Using GPAW 26.7.0, the band gap, electron affinity and ionisation energy of 10 films that contain magnesium were calculated with PBE. The results are tabulated below. All structures had previously been relaxed using r2SCAN.

| crystal | crystal structure | film | band gap (eV) | electron affinity (eV) | ionisation energy (eV) |
|---|---|---|---|---|---|
| MgPbS2(010) | Pmmn | 8.5 Å | 1.409 | 3.2 | 4.61 |
| MgHgTeSe(11-20) | R3m | 8.9 Å | 1.477 | 4.0 | 5.45 |
| Mg2PCl(11-20) | P-6m2 | 13.4 Å | 1.513 | 3.4 | 4.91 |
| MgSb2O6(100) | P4_2/mnm | 7.0 Å | 1.908 | 6.2 | 8.12 |
| MgCd2Te2Se(010) | Cm | 4.5 Å | 2.283 | 3.4 | 5.72 |
| MgSe(001) | rock salt | 5.4 Å | 2.382 | 3.3 | 5.71 |
| MgTe(11-20) | wurtzite | 6.9 Å | 2.673 | 3.1 | 5.82 |
| MgS(001) | rock salt | 7.8 Å | 2.799 | 2.8 | 5.56 |
| MgCdSeS(11-20) | P3m1 | 4.2 Å | 2.908 | 3.5 | 6.37 |
| MgF2(001) | Pa-3 | 4.9 Å | 5.883 | 2.4 | 8.25 |

Where the ionisation energy is higher, the band gap is usually larger too. An exception is seen for MgSb2O6(100) and MgS(001): MgSb2O6(100) has the higher ionisation energy of the two (8.12 eV against 5.56 eV), yet its band gap is smaller (1.908 eV against 2.799 eV). For MgSb2O6(100) and MgF2(001), the values of ionisation energy lie close together (8.12 eV, 8.25 eV), whereas those of band gap do not (1.908 eV, 5.883 eV).